Crystals of space group Imm2: band gaps

Here we collect the band gaps of 6 crystals of space group Imm2. The values come from calculations with PBEsol+D3(BJ), run in SIESTA. Before these calculations, the structures were relaxed with a different method, PBE. The column for mean atomic mass does not come from the calculations. It is taken from the formula.

```
crystal     band gap (eV)  mean atomic mass (u)
CsTlBrF2            2.276                    91
CsGaBrF2            3.134                    64
Ga3Sb2As            0.000                    88
GaIn2SbAs2          0.000                    95
CsInBrF2            2.881                    73
CsAlBrF2            2.837                    56
```

The series CsAlBrF2 2.837 eV, CsGaBrF2 3.134 eV, CsInBrF2 2.881 eV, CsTlBrF2 2.276 eV changes one element down a group. Its band gap follows no single direction. There is an inverse trend between the band gap and the mean atomic mass. Crystals with a larger band gap mostly show a lower mean atomic mass.

CsTlBrF2 and Ga3Sb2As go against this trend. CsTlBrF2 has the larger band gap of the two, 2.276 eV against 0.000 eV. Yet its mean atomic mass is higher: 91 u against 88 u. Among these crystals, 3 contain gallium. Their mean band gap is 1.045 eV. For the rest it is 2.665 eV.